The following values of the static permittivity and effective electron mass refer to 7 crystals of 5 elements and were obtained from r2SCAN+D4 calculations performed with the unnamed plane-wave code.

```
crystal               static relative permittivity  electron mass (mₑ)
Mg3Zn2CdSe3S3 (P31m)                           7.8               0.182
MgZnGaAgS4 (I-4)                               7.9               0.221
Zn2AlAgS3O (Cm)                                8.8               0.231
MgZnAlCuTe4 (I-4)                              9.3               0.156
AlAgSiTe2Se2 (C2)                              9.5               0.586
Zn2AlAgSO3 (Cm)                                9.5               0.238
BaSrCu2S2F2 (P4mm)                            12.5               0.518
```

A tendency can be seen for the effective electron mass to be larger in those crystals whose static permittivity is higher. The tendency does not hold for MgZnAlCuTe4 and MgZnGaAgS4. With a static permittivity of 9.3, MgZnAlCuTe4 exceeds MgZnGaAgS4 (7.9) in this respect, but its effective electron mass of 0.156 mₑ is smaller than that of MgZnGaAgS4, which is 0.221 mₑ. With 12.5, BaSrCu2S2F2 shows the highest static permittivity of the set, while Mg3Zn2CdSe3S3, with 7.8, shows the lowest. Separating the 3 crystals that contain magnesium from the others gives mean static permittivity values of 8.3 and 10.1 respectively.

It should be kept in mind that calculations of this type say nothing about whether all of these crystals can be made. Some exist only on paper.